### Band gaps for a set of crystals that contain oxygen

For this exercise I calculated the band gaps of 17 crystals that contain oxygen with PBE+D3, running GPAW 26.7.0, and collected the results in the table below. All calculations start from structures relaxed with another method, PBE. Unlike the other columns, the mean atomic mass needs no calculation beyond the formula.

\begin{tabular}{lrrr}
\hline
crystal & structure & band gap (eV) & mean atomic mass (u) \\
\hline
MgGeO3 & C2/m & 2.3 & 29.0 \\
SiO2 & P3\_121 & 5.8 & 20.0 \\
Mg2ZnO3 & Immm & 2.7 & 27.0 \\
Si2N2O & Cmc2\_1 & 5.0 & 20.0 \\
Si2GeSn3O12 & P1 & 2.5 & 37.6 \\
CsPH2O4 & P2\_1 & 5.1 & 28.7 \\
Mg2Zn3CdO6 & P3m1 & 1.2 & 37.8 \\
Hg3Cl2O2 & P2\_1/c & 0.4 & 100.7 \\
AlP3O9 & Cc & 5.7 & 20.3 \\
AlInCu2O4 & P-3m1 & 0.6 & 41.6 \\
Ba2TlCuO5 & P4/mmm & 0.0 & 69.2 \\
Li2Al3AgO6 & C2/m & 2.4 & 24.9 \\
CsSbH2O4 & P2\_1 & 2.8 & 40.1 \\
MgZnGe2O6 & C2/c & 2.3 & 33.1 \\
SiGeO4 & P2\_1 & 4.3 & 27.5 \\
ZnIn2SnO6 & P-6m2 & 0.0 & 51.0 \\
BaSnP2O8 & C2/m & 3.7 & 37.2 \\
\hline
\end{tabular}

I split the table into the 3 crystals that contain phosphorus and the remaining ones. Their mean band gaps are 4.8 eV and 2.3 eV. As a rule, where the band gap is larger, the mean atomic mass is lower. Among the exceptions I count CsSbH2O4 and MgGeO3. Here the crystal with the larger band gap, CsSbH2O4 (2.8 eV against 2.3 eV), has the higher mean atomic mass (40.1 u against 29.0 u). I also find an exception in BaSnP2O8 and Li2Al3AgO6. With a larger band gap than Li2Al3AgO6 (3.7 eV versus 2.4 eV), BaSnP2O8 still has a higher mean atomic mass, 37.2 u versus 24.9 u.